For 8 crystals that contain zinc, the effective electron mass, band gap and volume per atom given below were calculated with r2SCAN using VASP. The formula alone fixes the mean atomic mass, so this column is not a calculated result.

| crystal | structure | electron mass (mₑ) | band gap (eV) | volume per atom (Å³) | mean atomic mass (u) |
|---|---|---|---|---|---|
| ZnIn2TeSe3 | Cm | 0.137 | 1.10 | 29.337 | 94 |
| ZnAlGaSe4 | I-4 | 0.194 | 2.53 | 24.223 | 68 |
| Mg3Zn2BeCd2S8 | Cmm2 | 0.239 | 2.96 | 21.272 | 43 |
| MgZn3O4 | P3m1 | 0.244 | 1.67 | 11.861 | 36 |
| ZnGeO3 | R-3 | 0.254 | 3.12 | 9.911 | 37 |
| ScZn2Al2InO8 | C2/m | 0.326 | 3.35 | 10.891 | 34 |
| Sc2ZnO4 | R3m | 0.798 | 3.19 | 12.324 | 31 |
| V2ZnO6 | C2/m | 1.752 | 2.46 | 10.961 | 29 |

The effective electron mass ranges from 0.137 mₑ for ZnIn2TeSe3 to 1.752 mₑ for V2ZnO6. Comparing any two crystals, the one with the higher mean atomic mass usually has the smaller effective electron mass. For ZnGeO3 and MgZn3O4, the mean atomic mass is 37 u and 36 u, and the effective electron mass is 0.254 mₑ and 0.244 mₑ. Here the crystal with the higher mean atomic mass has the larger effective electron mass, against the tendency. Of the crystals listed, 5 contain oxygen. Their mean effective electron mass is 0.675 mₑ, compared with 0.190 mₑ for the others.